### Distance to the site's neighbours, density of states near the Fermi level and change in volume per atom of point defects in crystals that contain titanium

Below, distance to the site's neighbours, density of states near the Fermi level and change in volume per atom for 10 point defects in crystals that contain titanium. All of it was calculated in VASP 6.6.1 at the revTPSS level.

```
crystal      crystal structure                                           defect  mean distance to neighbours (Å)  DOS within 0.4 eV of the Fermi level (states/eV per atom)  change in volume (%)
Ti3InC                   Pm-3m                                         16.7% Ta                             2.16                                                      0.739                  1.03
Hf2Ti3N5                I4/mmm                                            20% O                             2.17                                                      0.424                  0.31
TiWN                        Cm                                         16.7% Zr                             2.18                                                      0.399                  2.32
TiN                  rock salt                                         12.5% Nb                             2.18                                                      0.401                  1.99
Hf2TiCN2                 P-3m1                       Sn-doped, cell of 24 atoms                             2.23                                                      0.350                  2.68
HfTiC                      R3m  25% P, +0.5% biaxial strain in the (0001) plane                             2.39                                                      0.638                  2.21
ZrTi4N5                   Immm                                           25% Bi                             2.39                                                      0.392                 13.90
TiRu                 CsCl type                                           25% Zn                             2.63                                                      0.615                 −2.56
Ti4Ni4Si3Ge                 Pm                                         12.5% Sc                             2.74                                                      0.576                  1.54
TiTaAl4                   Amm2                       Sn-doped, cell of 36 atoms                             2.89                                                      0.451                  1.15
```

- Change in volume per atom and density of states near the Fermi level roughly move against each other: where the change in volume per atom is larger, the density of states near the Fermi level is mostly lower.
- Take HfTiC with 25% P and Hf2Ti3N5 with 20% O: the change in volume per atom is larger for HfTiC with 25% P (2.21 % against 0.31 %), but the density of states near the Fermi level is higher (0.638 states/eV per atom against 0.424 states/eV per atom).
- Averaged over the 5 crystals that contain nitrogen, the density of states near the Fermi level is 0.393 states/eV per atom, against 0.604 states/eV per atom for the rest.